# A table of minimum direct gap and mean nearest-neighbour distance for films with (101) faces

Below are 6 films with (101) faces. For each one the table gives the minimum direct gap and mean nearest-neighbour distance, as calculated with r2SCAN+D3(BJ) in the unnamed code.

```
crystal        crystal structure                     film  minimum direct gap (eV)  mean nearest-neighbour distance (Å)
BeO(101)                P4_2/mnm                    7.0 Å                     6.16                                 1.54
SiO2(101)                 rutile                    9.0 Å                     4.94                                 1.68
ZrO2(101)               P4_2/nmc                    8.8 Å                     4.35                                 2.07
Zr5S2O8(101)                   –   15 Å, S at the surface                     2.58                                 2.16
Zr5Se2O8(101)                  –  15 Å, Se at the surface                     1.64                                 2.18
SnO2(101)                 rutile                   10.8 Å                     1.34                                 2.02
```

Crystals with a larger minimum direct gap tend to have a smaller mean nearest-neighbour distance, though there are exceptions. Counterexample: Zr5S2O8(101), minimum direct gap 2.58 eV, mean nearest-neighbour distance 2.16 Å, against SnO2(101), minimum direct gap 1.34 eV, mean nearest-neighbour distance 2.02 Å. The minimum direct gap is larger for Zr5S2O8(101), the mean nearest-neighbour distance larger. Of all entries, BeO(101) has the largest minimum direct gap at 6.16 eV, and SnO2(101) has the smallest minimum direct gap at 1.34 eV.